Using the unnamed code, I obtained the formation energy and mean nearest-neighbour distance of 10 crystals of three elements at the rVV10 level. These calculated values are listed in the table. Unlike the other columns, the mean atomic mass is not a result of the calculations but is fixed by the formula.

| crystal | structure | formation energy (eV/atom) | mean atomic mass (u) | mean nearest-neighbour distance (Å) |
|---|---|---|---|---|
| GeSb2S4 | R-3m | -0.124 | 63 | 2.5815 |
| Ga2AsI | Cm | -0.285 | 85 | 2.6057 |
| NbW3Se8 | Pmm2 | -0.539 | 106 | 2.5804 |
| HfWSe4 | P3m1 | -0.679 | 113 | 2.6439 |
| TiPdS4 | P2/m | -0.817 | 47 | 2.4451 |
| Pb2SO | Pmc2_1 | -0.819 | 116 | 2.5060 |
| ZrPtS4 | C2/m | -0.988 | 69 | 2.4873 |
| ZnGeO2 | Pmma | -1.137 | 43 | 2.0469 |
| SnPbCl4 | P4/nmm | -1.203 | 78 | 2.8078 |
| ZrSeS | Cm | -1.509 | 67 | 2.6252 |

I find the highest formation energy for GeSb2S4 (-0.124 eV/atom) and the lowest formation energy for ZrSeS (-1.509 eV/atom). In this table I find no clear relation between the mean atomic mass and the formation energy.